### Sheets that contain vanadium: calculated maximum atomic spin moment and density of states near the Fermi level

The values of maximum atomic spin moment and density of states near the Fermi level below were calculated, not measured. They cover 8 sheets that contain vanadium and were obtained with r2SCAN+rVV10 in VASP 6.6.1. The crystal structures were relaxed beforehand with PBE+D3(BJ).

| crystal | form | max. spin moment of an atom (μB) | DOS within 0.2 eV of the Fermi level (states/eV per atom) |
|---|---|---|---|
| VSnSe4 | single layer | 1.364 | 0.4 |
| VSnSeS3 | single layer | 1.233 | 0.4 |
| VTe2 | 2 layers | 1.531 | 0.6 |
| VSn2S6 | single layer | 1.120 | 0.1 |
| HfVS4 | single layer | 1.197 | 0.3 |
| HfVSe4 | single layer | 1.459 | 0.3 |
| V2CO2 | 3 layers | 0.986 | 0.5 |
| VPBr | 2 layers | 0.719 | 0.5 |

Knowing the maximum atomic spin moment of a crystal here says little about its density of states near the Fermi level. The density of states near the Fermi level ranges from 0.1 states/eV per atom for VSn2S6 to 0.6 states/eV per atom for VTe2. For the 3 crystals that contain sulfur, the mean density of states near the Fermi level is 0.3 states/eV per atom. For the rest it is 0.5 states/eV per atom.